We calculated the volume per atom, bulk modulus and longitudinal speed of sound of 13 crystals of space group C2 with PET-MAD-S 1.6+D3(BJ), using UPET 0.3.1. The results are given in the table.

<table>
<tr><th>crystal</th><th>volume per atom (Å³)</th><th>bulk modulus (GPa)</th><th>longitudinal speed of sound (km/s)</th></tr>
<tr><td>Si3Ge3N8</td><td>10.26</td><td>246.03</td><td>9.40</td></tr>
<tr><td>HfSi2Ge3N8</td><td>11.04</td><td>179.26</td><td>7.07</td></tr>
<tr><td>Y2Sc2GaInN6</td><td>12.34</td><td>162.70</td><td>6.33</td></tr>
<tr><td>Ga2Cu2SeS3</td><td>19.05</td><td>77.90</td><td>5.00</td></tr>
<tr><td>Hf3Ge3N8</td><td>12.27</td><td>154.38</td><td>4.98</td></tr>
<tr><td>In2Cu2SeS3</td><td>21.62</td><td>69.66</td><td>4.42</td></tr>
<tr><td>AlIn3Sb2P2</td><td>28.20</td><td>56.70</td><td>4.28</td></tr>
<tr><td>Zn2Cd4TeS5</td><td>24.28</td><td>61.39</td><td>4.20</td></tr>
<tr><td>Ga2In2Sb3P</td><td>28.79</td><td>52.06</td><td>4.02</td></tr>
<tr><td>Al2Ag2TeSe3</td><td>25.57</td><td>53.99</td><td>3.84</td></tr>
<tr><td>Cd2Cu3AgGe2Te8</td><td>28.98</td><td>49.75</td><td>3.49</td></tr>
<tr><td>V2AuSbO7</td><td>14.28</td><td>35.73</td><td>3.45</td></tr>
<tr><td>Cd2CuAg3Ge2Te8</td><td>30.76</td><td>46.27</td><td>3.29</td></tr>
</table>

In general, a higher bulk modulus goes with a higher longitudinal speed of sound, with some exceptions. For Hf3Ge3N8 and Ga2Cu2SeS3 the order is not as expected. Hf3Ge3N8 has a higher bulk modulus (154.38 GPa against 77.90 GPa) and a lower longitudinal speed of sound (4.98 km/s against 5.00 km/s). Averaged over the 4 crystals that contain nitrogen, the longitudinal speed of sound is 6.95 km/s. The other crystals average 4.00 km/s. Calculations of this kind do not establish that all these crystals can be made. Some of them exist only on paper.